For 6 crystals of space group I-42m, the table gives the band gaps as obtained from optB86b-vdW calculations carried out with VASP. The crystal structures used here had been relaxed beforehand with r2SCAN. Unlike the other columns, the mean atomic mass needs no calculation. It is fixed by the formula alone.

| crystal | band gap (eV) | mean atomic mass (u) |
|---|---|---|
| Ga3AlAs4 | 0.8 | 67.0 |
| CdCu2SnSe4 | 0.0 | 84.3 |
| Li2HgPbTe4 | 0.0 | 116.5 |
| Cu2HgPbTe4 | 0.0 | 130.7 |
| BaCaHf2O6 | 4.2 | 63.0 |
| SrCaHf2O6 | 4.3 | 58.1 |

If the crystals are compared in pairs, the one with the higher mean atomic mass mostly has the smaller band gap.

Calculations of this kind cannot tell us whether all of these crystals can actually be made, and some of them exist only on paper.